### Maximum zone-centre phonon frequency without LO shift, volume per atom and minimum optical phonon frequency computed for a set of crystals of space group Cm

The values of maximum zone-centre phonon frequency without LO shift, volume per atom and minimum optical phonon frequency shown here for 12 crystals of space group Cm were obtained from calculations with PET-OMAD-S, run in UPET 0.3.1. The mean atomic mass depends only on the formula of a crystal and is therefore not part of the calculated results.

```
crystal      max. phonon at Γ, no LO shift (cm⁻¹)  mean atomic mass (u)  volume per atom (Å³)  min. optical phonon at Γ (cm⁻¹)
Al3Ga3InN7                                    746                    36                  11.5                             97.7
WSiC2                                         813                    59                  11.5                             56.2
TiWN                                          641                    82                  11.9                            119.4
AlB5As2N4                                    1449                    24                  12.0                             56.0
CaMgC4                                       1869                    19                  13.7                             98.0
AlIn5As2N4                                    642                    67                  18.2                             61.0
In4BP5                                        672                    62                  22.0                             53.8
Ga4SbAs2P3                                    366                    64                  22.7                             37.4
Ga3In3As2P4                                   349                    69                  23.6                             51.4
AlIn4P5                                       406                    64                  24.3                             60.5
MgZn3Hg2Se6                                   296                    91                  25.0                             13.6
Mg4IBr7                                       290                    65                  26.7                             43.6
```

- As a rule, though not without exceptions, the volume per atom is smaller for crystals whose minimum optical phonon frequency is higher.
- A departure from this pattern is seen for CaMgC4 and WSiC2. Their minimum optical phonon frequencies are 98.0 cm⁻¹ and 56.2 cm⁻¹, so CaMgC4 has the higher minimum optical phonon frequency, but the volumes per atom are 13.7 Å³ and 11.5 Å³, so the volume per atom of CaMgC4 is larger.
- The same kind of deviation appears for AlIn4P5 and In4BP5. With 60.5 cm⁻¹, AlIn4P5 has the higher minimum optical phonon frequency of the two (against 53.8 cm⁻¹ for In4BP5), and yet its volume per atom of 24.3 Å³ is larger than the value of 22.0 Å³ for In4BP5.
- The minimum optical phonon frequency ranges from 13.6 cm⁻¹ for MgZn3Hg2Se6 to 119.4 cm⁻¹ for TiWN.
- AlIn5As2N4 and AlIn4P5 have nearly the same minimum optical phonon frequency (61.0 cm⁻¹ and 60.5 cm⁻¹), yet their volumes per atom differ clearly: 18.2 Å³ and 24.3 Å³.
- Of the crystals in the table, 4 contain nitrogen. Their mean minimum optical phonon frequency is 83.5 cm⁻¹, against 51.8 cm⁻¹ for the others.

Whether every crystal considered here can be made is not something these calculations can establish, and some exist only on paper.